### Table of outward shift of the neighbours and maximum shift of a host atom for hafnium vacancies

The table lists the calculated outward shift of the neighbours and maximum shift of a host atom of 13 hafnium vacancies. All values were obtained with PET-OMAD-S in UPET.

```
crystal	crystal structure	defect	mean outward shift of neighbours (Å)	max. shift of a host atom (Å)
Hf2S	P6_3/mmc	Hf vacancy, cell of 23 atoms	0.0	0.04
ZrHf5C6	C2/m	Hf vacancy (site 1 of 3), cell of 23 atoms	0.1	0.10
Hf5C3N2	R-3m	Hf vacancy (next to 6 N), cell of 29 atoms	0.1	0.15
Zr2HfTiSi4	Pm	Hf vacancy, cell of 31 atoms	-0.1	0.13
Hf2TiC3	P-3m1	Hf vacancy, cell of 23 atoms	0.1	0.08
HfTa3C4	R-3m	Hf vacancy, cell of 31 atoms	0.0	0.07
HfTi3CN	Amm2	Hf vacancy, cell of 23 atoms	0.1	0.10
HfN	rock salt	Hf vacancy, cell of 53 atoms	0.1	0.06
Hf3TiN4	I4/mmm	Hf vacancy (site 1 of 2), cell of 31 atoms	0.0	0.11
ZrHfTiSe6	–	Hf vacancy, sheet, cell of 35 atoms	0.0	0.10
HfNbAlC	P-3m1	Hf vacancy, cell of 31 atoms	0.1	0.08
Hf5CN4	R-3m	Hf vacancy (site 3 of 3), cell of 29 atoms	0.1	0.10
HfTi2CN2	P3m1	Hf vacancy, cell of 23 atoms	0.1	0.10
```

Ordering the crystals by maximum shift of a host atom gives no recognisable order in the outward shift of the neighbours. The Hf vacancy in Hf5C3N2 shows the largest maximum shift of a host atom in the table, 0.15 Å. The smallest maximum shift of a host atom, 0.04 Å, belongs to the Hf vacancy in Hf2S.